Young's modulus and elastic constant C12 for a set of crystals that contain titanium: calculated values

The following table contains 9 crystals that contain titanium. For each, the Young's modulus and elastic constant C12 were computed with PET-MAD-S 1.6 in UPET.

```
crystal              Young's modulus (GPa)  C12 (GPa)
Ti2Al12WMo (I4/mmm)                 212.37      25.07
Ti3Al2RuN2 (P3m1)                   253.60      55.32
HfTiAsC (P3m1)                      208.40      62.68
TiVC (R3m)                          135.91      86.41
TiSi4C5 (R3m)                       331.46     105.56
TiTaRu2 (Heusler)                   217.30     117.14
Ti3CN2 (P-3m1)                      407.58     139.95
TiAl3N4 (P-43m)                     296.72     146.62
ZrTiN2 (P4/mmm)                     357.82     203.83
```

Crystals with a higher Young's modulus tend to have a higher elastic constant C12 as well, although the relation is not strict. One departure from the trend concerns Ti2Al12WMo and TiVC. With a Young's modulus of 212.37 GPa, Ti2Al12WMo lies above TiVC at 135.91 GPa, but its elastic constant C12, 25.07 GPa, is lower than that of TiVC, 86.41 GPa. Dividing the table into the 4 crystals that contain nitrogen and the remainder gives mean Young's moduli of 328.93 GPa and 221.09 GPa, respectively. Of the crystals in the table, Ti3CN2 has the highest Young's modulus at 407.58 GPa, and TiVC the lowest at 135.91 GPa.